Table 1 lists the band gaps of 13 crystals of space group P6_3mc, calculated at the G0W0@PBE level with VASP 6.6.1. Prior to these calculations, all structures were relaxed with PBEsol. Mean atomic masses were taken from the formulas and are not results of the calculations.

| crystal | band gap (eV) | mean atomic mass (u) |
|---|---|---|
| TiSiC2 | 1.67 | 25.0 |
| CuCSN | 3.15 | 30.4 |
| K2NaP | 0.65 | 33.0 |
| ZrSiC2 | 1.11 | 35.8 |
| CdHClO | 4.36 | 41.2 |
| AlInCO | 1.07 | 42.5 |
| LiBeSb | 1.22 | 45.9 |
| KMgAs | 0.99 | 46.1 |
| GaInN2 | 0.83 | 53.1 |
| HfSiC2 | 1.41 | 57.6 |
| CdZnS2 | 2.31 | 60.5 |
| CdS | 1.91 | 72.2 |
| ZnHgS2 | 1.00 | 82.5 |

For these crystals, knowing the mean atomic mass gives little indication of the band gap. The 3 crystals that contain cadmium have a mean band gap of 2.86 eV, compared with 1.31 eV for the rest.